### Ionisation energy and electron affinity of sheets that contain selenium

For 13 sheets that contain selenium, the ionisation energy and electron affinity were calculated with HSE06@PBE in GPAW and are given in the table. All crystal structures had previously been relaxed using r2SCAN+D3(BJ).

```
crystal,form,ionisation energy (eV),electron affinity (eV)
MoTeSe,single layer,5.071,3.3
WMoSe4,2 layers,5.253,3.5
NbSeSBr2,single layer,5.865,3.8
AgSbP2Se6,2 layers,5.729,3.8
Pt2SnSe4S2,single layer,6.455,4.1
As2Se3,2 layers,5.385,4.2
HgPSe3,2 layers,6.259,4.2
In2SeS,2 layers,6.264,4.3
Bi2TeSe2,single layer,6.217,4.5
Zr2HfSe6,single layer,6.047,4.6
HfSe2,3 layers,5.973,4.7
GeSn2Se6,2 layers,6.282,5.3
GeSnSe2S2,single layer,6.295,5.4
```

Pt2SnSe4S2 has the highest ionisation energy in the set, 6.455 eV, while MoTeSe has the lowest ionisation energy, 5.071 eV. A higher ionisation energy mostly goes with a larger electron affinity in this table.

Pt2SnSe4S2 and HfSe2 are one exception to this tendency: Pt2SnSe4S2 has the higher ionisation energy (6.455 eV against 5.973 eV), yet its electron affinity is smaller (4.1 eV against 4.7 eV). The ionisation energy is almost equal for In2SeS and GeSn2Se6, at 6.264 eV and 6.282 eV. Their electron affinities differ clearly, at 4.3 eV and 5.3 eV. The mean ionisation energy is 6.344 eV for the 3 crystals that contain tin and 5.806 eV for the others.